## Computed values of maximum atomic spin moment and degree of spin polarisation near the Fermi level for crystals that contain manganese

I used VASP 6.6.1 with r2SCAN to calculate the maximum atomic spin moment and degree of spin polarisation near the Fermi level of 17 crystals that contain manganese. The table collects the results. Before the calculations, the crystal structures had been relaxed with PBEsol. The column with the mean atomic mass is taken from the formula, not from the calculations.

| crystal | mean atomic mass (u) | max. spin moment of an atom (μB) | degree of spin polarisation (%) |
|---|---|---|---|
| MnCrSi2 (Pmn2_1) | 40.78 | 1.94 | 48.02 |
| Mn4Al5Co (P4/mmm) | 41.36 | 2.68 | 31.26 |
| MnSi (P6_3/mmc) | 41.51 | 2.98 | 16.73 |
| MnP (Pnma) | 42.96 | 1.72 | 49.43 |
| MnSbO3 (P6_3/mmc) | 44.94 | 3.75 | 96.90 |
| CaHfMn4Si4 (C2/m) | 55.07 | 2.41 | 21.97 |
| CsMn2P2 (I4/mmm) | 60.95 | 2.17 | 47.69 |
| Mn5FeSn2 (Amm2) | 70.99 | 2.76 | 12.41 |
| Mn3Fe3Sn2 (P4mm) | 71.22 | 2.99 | 54.71 |
| Mn2Sn (P6_3/mmc) | 76.20 | 3.46 | 36.02 |
| Mn3GaCo3Pb (P4mm) | 77.32 | 3.48 | 45.30 |
| MnNi5PdPt (Pmmm) | 81.24 | 3.76 | 63.35 |
| MnAlPt (P6_3/mmc) | 92.33 | 3.85 | 4.53 |
| Mn3Ni2PtSb3 (P3m1) | 93.62 | 3.98 | 55.19 |
| MnCr2Te4 (C2/m) | 95.62 | 4.10 | 63.31 |
| MnNiPt (P3m1) | 102.90 | 3.79 | 36.32 |
| MnIr3 (P6_3/mmc) | 157.90 | 3.03 | 54.01 |

The maximum atomic spin moment of MnCr2Te4, 4.10 μB, is the largest in the table, and that of MnP, 1.72 μB, is the smallest. Where the maximum atomic spin moment is larger, the mean atomic mass tends to be higher too. The tendency does not hold for MnSi and CsMn2P2. The maximum atomic spin moment of MnSi is larger (2.98 μB against 2.17 μB), but its mean atomic mass (41.51 u) is lower than that of CsMn2P2 (60.95 u).